# Mean nearest-neighbour distance, minimum direct gap and density of crystals that contain aluminium

This table gives 19 crystals that contain aluminium and their mean nearest-neighbour distance, minimum direct gap and density. All values come from AM05 calculations run in SIESTA 5.4.2.

```
crystal    structure  mean nearest-neighbour distance (Å)  minimum direct gap (eV)  density (g/cm³)
KAlSiO4         P31c                                1.840                    4.644             2.56
Al2GaBN4       I-42m                                1.726                    2.994             4.20
GaAlN2         P-4m2                                1.913                    2.878             4.71
GaAlN2          P3m1                                1.917                    2.797             4.70
AlGa5N6         P3m1                                1.938                    2.194             5.61
Al3GaP4           Cm                                2.376                    1.854             2.76
Al4C3           R-3m                                1.974                    1.849             2.95
Al3InP4         Amm2                                2.396                    1.444             3.03
AlGa5P6         P3m1                                2.368                    1.419             3.79
Al4As3P         Pmm2                                2.425                    1.415             3.35
Al2GaAsP2         Cm                                2.393                    1.378             3.35
Al2GaInP4        R3m                                2.392                    1.317             3.44
AlSb        P4_2/mnm                                2.670                    1.118             3.95
AlB3P4         P-43m                                2.060                    0.867             2.74
Al6GaAs6N         Cm                                2.308                    0.610             3.95
YAl4N5        I4/mmm                                1.990                    0.507             4.46
AlBP2          P-4m2                                2.122                    0.502             2.60
AlIn2SbP2       Imm2                                2.544                    0.378             4.52
AlGa2Sb3          Cm                                2.668                    0.156             5.01
```

Among these crystals, the minimum direct gap is largest for KAlSiO4 and smallest for AlGa2Sb3. The values are 4.644 eV and 0.156 eV. The table shows a tendency. The larger the mean nearest-neighbour distance, the smaller the minimum direct gap, in most cases. Al3InP4 goes against this tendency when set beside YAl4N5. Its mean nearest-neighbour distance is larger (2.396 Å against 1.990 Å). Its minimum direct gap is larger (1.444 eV against 0.507 eV). The mean minimum direct gap is 0.551 eV for the 3 crystals that contain antimony. It is 1.792 eV for the rest.